For 10 crystals that contain antimony, I calculated the Young's modulus, transverse speed of sound and Poisson's ratio with MACE-MPA-0+D3(BJ) as implemented in MACE. The results are collected in the following table.

| crystal | structure | Young's modulus (GPa) | transverse speed of sound (km/s) | Poisson's ratio |
|---|---|---|---|---|
| Ga2In2Sb3As | Pmm2 | 54.92 | 1.933 | 0.32 |
| Al2Ga2InSb5 | R3m | 60.50 | 2.128 | 0.31 |
| GaSb | wurtzite | 69.67 | 2.204 | 0.29 |
| AlGa5Sb2As4 | P1 | 78.57 | 2.422 | 0.30 |
| Al4GaSb4P | R3m | 70.11 | 2.487 | 0.32 |
| Na2BiSbO6 | R3 | 94.11 | 2.511 | 0.30 |
| Zn4Sn4SbP7 | P1 | 79.88 | 2.523 | 0.32 |
| TaNbSb2 | Imm2 | 201.93 | 2.752 | 0.29 |
| Al2GaSbAsP | P1 | 91.09 | 2.902 | 0.31 |
| YSbO4 | P2/c | 171.69 | 3.390 | 0.26 |

In general, the transverse speed of sound is higher where the Young's modulus is higher, though not in every case. For AlGa5Sb2As4 and Al4GaSb4P, the trend is reversed: AlGa5Sb2As4 has the higher Young's modulus of the two (78.57 GPa and 70.11 GPa), but the transverse speed of sound of AlGa5Sb2As4 (2.422 km/s) is lower than that of Al4GaSb4P (2.487 km/s).